The table lists the calculated formation energy and lattice parameter a of 9 crystals of space group I4/mcm that contain tin. All values were obtained with PBEsol in Quantum ESPRESSO.

| crystal | formation energy (eV/atom) | a (Å) |
|---|---|---|
| MnSn2 | -0.05 | 6.506 |
| CoSn2 | -0.12 | 6.270 |
| RuSn2 | -0.19 | 6.351 |
| TiSn2 | -0.29 | 6.904 |
| ZnSnO3 | -1.26 | 5.524 |
| SnPbO3 | -1.47 | 5.692 |
| MgSnO3 | -1.83 | 5.496 |
| CaSnO3 | -2.29 | 5.555 |
| SrSnO3 | -2.32 | 5.662 |

Across the table, the formation energy mostly increases with the lattice parameter a. TiSn2 and CoSn2 depart from this tendency. The lattice parameter a of TiSn2 is larger (6.904 Å against 6.270 Å), but its formation energy is lower (-0.29 eV/atom against -0.12 eV/atom). For ZnSnO3 and CaSnO3, the lattice parameter a nearly coincides (5.524 Å, 5.555 Å), while the formation energy separates them (-1.26 eV/atom, -2.29 eV/atom).